## Computed density, mean nearest-neighbour distance and formation energy for crystals of three elements

We calculated the density, mean nearest-neighbour distance and formation energy of 9 crystals of three elements with PBEsol, using VASP 6.6.1, and collected the results in the table. Unlike the other columns, the mean atomic mass comes from the chemical formula, not from the calculations.

| crystal | structure | density (g/cm³) | mean atomic mass (u) | mean nearest-neighbour distance (Å) | formation energy (eV/atom) |
|---|---|---|---|---|---|
| ZrSiO4 | Fmmm | 2.1 | 30.55 | 1.728 | −3.004 |
| In5B3N8 | Cmm2 | 6.7 | 44.91 | 1.851 | −0.029 |
| Al4CdCo | Pmma | 4.8 | 46.55 | 2.462 | −0.188 |
| CaMg5Se6 | Cm | 3.2 | 52.95 | 2.582 | −1.286 |
| ZrHfO4 | P2_12_12_1 | 8.0 | 55.62 | 2.090 | −3.620 |
| Y4PS3 | Pm-3m | 4.8 | 60.35 | 2.747 | −2.071 |
| MnAlRu2 | Heusler | 9.2 | 71.02 | 2.555 | −0.368 |
| Ga4Sb3P | Amm2 | 5.3 | 84.39 | 2.507 | −0.134 |
| LaY2Se3 | Immm | 6.3 | 92.27 | 2.861 | −1.902 |

LaY2Se3 has the largest mean nearest-neighbour distance, 2.861 Å, and ZrSiO4 the smallest, 1.728 Å. Crystals with a higher mean atomic mass mostly have a larger mean nearest-neighbour distance as well. Not every pair follows this. For Ga4Sb3P and CaMg5Se6 the mean atomic mass is 84.39 u and 52.95 u, and the mean nearest-neighbour distance is 2.507 Å and 2.582 Å, so Ga4Sb3P has the higher mean atomic mass but the smaller mean nearest-neighbour distance.